Films with (11-20) faces, ionisation energy, band gap and electron affinity

I ran HSE06 calculations in VASP on 10 films with (11-20) faces to get their ionisation energy, band gap and electron affinity. The table gives the results. The crystal structures were relaxed beforehand with PBEsol, not with the method used here.

| crystal | crystal structure | film | ionisation energy (eV) | band gap (eV) | electron affinity (eV) |
|---|---|---|---|---|---|
| Ge4SnTe2S3(11-20) | R3m | 6.0 Å | 4.8 | 0.824 | 4.0 |
| In2AsP(11-20) | R3m | 10.6 Å | 5.4 | 1.521 | 3.9 |
| Pb2TeS(11-20) | R-3m | 8.7 Å | 5.0 | 1.646 | 3.4 |
| Si3Ge(11-20) | R3m | 7.8 Å, H-capped | 5.1 | 1.866 | 3.2 |
| MgHg2SeS2(11-20) | P3m1 | 6.3 Å | 6.2 | 2.269 | 3.9 |
| Pb3SeS2(11-20) | P-3m1 | 4.2 Å | 5.2 | 2.329 | 2.9 |
| MgCdSe2(11-20) | R3m | 6.4 Å | 6.4 | 2.951 | 3.5 |
| Zn3Cd2Se2S3(11-20) | R3m | 6.0 Å | 6.6 | 3.165 | 3.4 |
| CaMgTe2(11-20) | P3m1 | 7.1 Å | 5.8 | 3.238 | 2.6 |
| LiCuBrCl(11-20) | P3m1 | 5.8 Å | 6.6 | 4.194 | 2.4 |

Where the ionisation energy is higher, the band gap tends to be larger too, with some exceptions. An exception I find is In2AsP(11-20), whose ionisation energy (5.4 eV) is higher than that of Si3Ge(11-20) (5.1 eV) while its band gap (1.521 eV) is smaller than that of Si3Ge(11-20) (1.866 eV). The largest band gap here belongs to LiCuBrCl(11-20), at 4.194 eV. At the other end is Ge4SnTe2S3(11-20), with 0.824 eV.